The table lists defect formation energy and density of states near the Fermi level for 10 point defects in crystals that contain aluminium, calculated with r2SCAN+SOC in the unnamed code.

```
crystal,crystal structure,defect,defect formation energy (eV),DOS within 0.4 eV of the Fermi level (states/eV per atom)
La3AlO,Pm-3m,"Al vacancy, cell of 39 atoms",2.905,0.703
Ti4Al5Ag,P4/mmm,"Ti vacancy (site 2 of 2), cell of 39 atoms",1.897,0.625
Sr3NbAl2O9,P-3m1,"Nb-on-Al antisite, cell of 45 atoms",-3.770,0.241
AlRu,CsCl type,"Ru vacancy, cell of 31 atoms",0.265,0.660
Ti3Al2Mo,P-3m1,"Al vacancy, cell of 53 atoms",2.907,0.575
Al3Rh2Ru,P4/mmm,"B interstitial, cell of 25 atoms",2.268,0.235
Ti4Al2WC3,R3m,"Ti vacancy (site 1 of 4), cell of 39 atoms",6.403,0.334
Al2WMo5,P-4m2,"W vacancy, cell of 31 atoms",3.381,0.518
Zr3AlIn2,P4/mmm,"H interstitial, cell of 25 atoms",-0.075,0.580
Al4Co2CuRu,I4/mmm,"Ru vacancy, cell of 31 atoms",1.550,0.371
```

Of all entries, the Al vacancy in La3AlO reaches the highest density of states near the Fermi level (0.703 states/eV per atom), while the B interstitial in Al3Rh2Ru has the lowest (0.235 states/eV per atom). In this set, density of states near the Fermi level shows no clear dependence on defect formation energy.

These are neutral defects, and their energies use the pure elements as the source and sink of atoms.